### Computed values for nickel-doped crystals: density of states near the Fermi level, maximum atomic spin moment and substitution energy

Below are the density of states near the Fermi level, maximum atomic spin moment and substitution energy of 18 nickel-doped crystals. None of these numbers comes from experiment. They were all calculated in the unnamed plane-wave code at the PBEsol level.

```
crystal	crystal structure	defect	DOS within 0.4 eV of the Fermi level (states/eV per atom)	max. spin moment of an atom (μB)	substitution energy (eV)
NbAlCo2	Heusler	Ni-doped, cell of 32 atoms	0.575	1.036	0.189
MnPd	CsCl type	Ni-doped, cell of 32 atoms	0.650	3.831	0.564
Fe	bcc	Ni-doped, cell of 32 atoms	0.969	2.224	0.336
FeGe2	I4/mcm	Ni-doped, cell of 24 atoms	0.543	1.271	-0.084
MgCo3O4	P2/m	Ni-doped, cell of 32 atoms	0.701	2.347	0.055
CoRh	WC type	Ni-doped, cell of 36 atoms	1.232	1.905	-0.026
Co	hcp	Ni-doped, cell of 36 atoms	0.954	1.674	-0.051
HfCo2Sn	Heusler	Ni-doped, cell of 32 atoms	0.572	1.038	-0.039
CoAg	R-3m	Ni-doped, cell of 32 atoms	1.136	1.778	-0.427
MnSb	NiAs type	Ni-doped, cell of 32 atoms	0.815	2.824	-0.533
Fe2B	I4/mcm	Ni-doped, cell of 24 atoms	0.844	1.881	0.224
TiCo3	Cu3Au type	Ni-doped, cell of 32 atoms	1.338	0.273	-0.247
MnPt8	I4/mmm	Ni-doped, cell of 27 atoms	1.172	3.583	0.071
TiN	rock salt	Ni-doped, cell of 32 atoms	0.453	1.046	5.027
MnCo2Sn	Heusler	Ni-doped, cell of 32 atoms	0.447	3.216	-0.073
MnGaCo2	Heusler	Ni-doped, cell of 32 atoms	0.646	2.712	-0.153
TaAlCo2	Heusler	Ni-doped, cell of 32 atoms	0.599	0.991	0.153
MnCu2SnS4	I-42m	Ni-doped, cell of 32 atoms	0.274	3.655	0.190
```

Look at the maximum atomic spin moment and substitution energy columns side by side. No clear trend appears in this set. The mean maximum atomic spin moment is 3.304 μB for the 6 crystals that contain manganese. It is 1.455 μB for the others in the table. We treat neutral defects only. Their energies assume the atoms come from, or go to, the pure elements.